Below are 12 point defects in crystals that contain titanium with their defect formation energy and maximum shift of a host atom. All values are calculated, with MACE-MPA-0 in MACE.

| crystal | crystal structure | defect | defect formation energy (eV) | max. shift of a host atom (Å) |
|---|---|---|---|---|
| TiAl6W | P4/mmm | Ti-on-W antisite, cell of 32 atoms | −0.9 | 0.03 |
| HfTi2N3 | P-3m1 | Hf-on-Ti antisite, cell of 24 atoms | 0.1 | 0.04 |
| TiAl2 | Pmmn | H interstitial, cell of 25 atoms | −0.6 | 0.06 |
| Ti2CoNi2Si4 | P3m1 | Ni-on-Co antisite, cell of 36 atoms | 0.0 | 0.06 |
| TiTaSi4 | F222 | Ti vacancy, cell of 35 atoms | 3.5 | 0.10 |
| Ti3Ta3C4N2 | P4mm | C vacancy (site 3 of 4), cell of 47 atoms | 0.6 | 0.11 |
| TiZn | CsCl type | Ti vacancy, cell of 31 atoms | 1.2 | 0.19 |
| TiSn3S8 | R-3m | Sn interstitial, cell of 25 atoms | −0.1 | 0.30 |
| MgTi4O8 | R-3m | O vacancy (3-fold site), cell of 25 atoms | 5.2 | 0.32 |
| Mg2TiGeO6 | R3 | Cu interstitial, cell of 41 atoms | 3.1 | 0.33 |
| Ba2ZrTiO6 | P4mm | Li interstitial, cell of 31 atoms | 0.5 | 0.42 |
| KLiTi4O8 | F-43m | O interstitial, cell of 29 atoms | −3.8 | 1.34 |

Sorting the crystals by defect formation energy does not bring their maximum shift of a host atom into any recognisable order. A mean maximum shift of a host atom of 0.60 Å is found for the 4 crystals that contain oxygen, against 0.11 Å for the remaining ones.

The defects carry no charge, and each energy assumes that atoms are exchanged with the pure elements.